The table lists the volume per atom and bulk modulus of 15 crystals of three elements, calculated with SevenNet-l3i5+D3(BJ) in SevenNet 0.13.0.

| crystal | structure | volume per atom (Å³) | bulk modulus (GPa) |
|---|---|---|---|
| YTaBr8 | P2 | 32.468 | 12.23 |
| CaMg2Sb2 | P-3m1 | 27.536 | 43.62 |
| HfSn4Se10 | P-3m1 | 25.928 | 32.17 |
| SiSnS4 | P-4m2 | 23.094 | 25.60 |
| Hf2SnS6 | C2/m | 21.878 | 43.06 |
| Na2SnO2 | P2_12_12_1 | 16.176 | 34.53 |
| ScIn3O6 | R32 | 12.710 | 162.17 |
| ZnSnO3 | R3m | 12.098 | 151.67 |
| YSc5N6 | P2/m | 11.768 | 198.05 |
| MgZn3F8 | Immm | 11.761 | 101.76 |
| GeSn3O8 | P2/m | 11.685 | 189.10 |
| MgZnF4 | I4_1md | 11.526 | 99.43 |
| Sc4InN5 | R-3m | 11.513 | 198.91 |
| Sc5GaN6 | P2/m | 10.994 | 210.24 |
| ScAlO3 | R32 | 10.140 | 204.41 |

The bulk modulus and the volume per atom tend to change in opposite directions: crystals with a higher bulk modulus mostly have a smaller volume per atom. One exception is ScIn3O6. Its bulk modulus is higher than that of MgZnF4 (162.17 GPa against 99.43 GPa), but its volume per atom, 12.710 Å³, is larger than that of MgZnF4, 11.526 Å³. Of all crystals in the table, YTaBr8 has the largest volume per atom, at 32.468 Å³. ScAlO3 has the smallest, at 10.140 Å³. The 5 crystals that contain scandium have a mean volume per atom of 11.425 Å³. For the others, the mean is 19.415 Å³.